Scope: 7 crystals of space group Imma that contain copper. Quantities: formation energy and lattice parameter c. All were calculated with PBEsol in SIESTA.

| crystal | formation energy (eV/atom) | c (Å) |
|---|---|---|
| MgCuAg | -0.081 | 7.2183 |
| CdCuAg | 0.056 | 7.1927 |
| LiCuAu | -0.182 | 7.1619 |
| LiCuPt | -0.250 | 6.9972 |
| LiCuPd | -0.157 | 6.9752 |
| AlCuPt | -0.410 | 6.5721 |
| AlCoCu | 0.080 | 6.4714 |

No clear link between the formation energy and the lattice parameter c appears in these results. The lattice parameter c of MgCuAg is the largest in the set (7.2183 Å). The lattice parameter c of AlCoCu is the smallest (6.4714 Å).